## Computed defect formation energy and gap between filled and empty levels across point defects in crystals that contain zinc

We report here the defect formation energy and gap between filled and empty levels of 11 point defects in crystals that contain zinc. Each value comes from a PBE calculation run in VASP.

```
crystal     crystal structure                                             defect  defect formation energy (eV)  gap between filled and empty levels (eV)
Zn4Cd4Te7S                 Cm         Zn vacancy (site 2 of 4), cell of 31 atoms                           2.1                                      0.00
ZnS                  wurtzite                   F interstitial, cell of 37 atoms                          -0.6                                      0.00
MgZn2O3                  P3m1                   H interstitial, cell of 37 atoms                           1.3                                      0.00
ZnCdHgTe3                Imm2                  Te interstitial, cell of 31 atoms                           1.5                                      0.13
Mg2Zn3CdO6                 Cm  Cd-on-Mg antisite (site 1 of 2), cell of 24 atoms                           3.5                                      0.64
MgZn3Cd2O6               P3m1          O vacancy (site 2 of 6), cell of 35 atoms                           3.3                                      0.68
Mg3Zn2CdO6               P3m1  Zn-on-Mg antisite (site 2 of 3), cell of 36 atoms                           2.5                                      0.95
Mg6ZnCdO8              P4/mmm  Zn-on-Mg antisite (site 2 of 3), cell of 32 atoms                           2.8                                      1.15
HfZn2SnO6                  R3  Sn-on-Zn antisite (site 2 of 2), cell of 40 atoms                           1.9                                      1.36
Mg3Zn3SeS5               P3m1          S vacancy (site 3 of 5), cell of 35 atoms                           4.2                                      1.49
Mg5ZnO6                  P2/m          O vacancy (site 3 of 4), cell of 23 atoms                           5.4                                      2.20
```

The defect formation energy ranges from -0.6 eV for the F interstitial in ZnS to 5.4 eV for the O vacancy in Mg5ZnO6. When the crystals are compared pairwise, the one with the higher defect formation energy mostly has the larger gap between filled and empty levels too.

Not every pair follows the rule. For the Cd-on-Mg antisite in Mg2Zn3CdO6 the defect formation energy is 3.5 eV and for the Sn-on-Zn antisite in HfZn2SnO6 it is 1.9 eV, yet the gap between filled and empty levels of the Cd-on-Mg antisite in Mg2Zn3CdO6 (0.64 eV) is smaller than that of the Sn-on-Zn antisite in HfZn2SnO6 (1.36 eV). Crystals that contain magnesium, of which there are 7, show a mean defect formation energy of 3.3 eV, while the other crystals average 1.2 eV.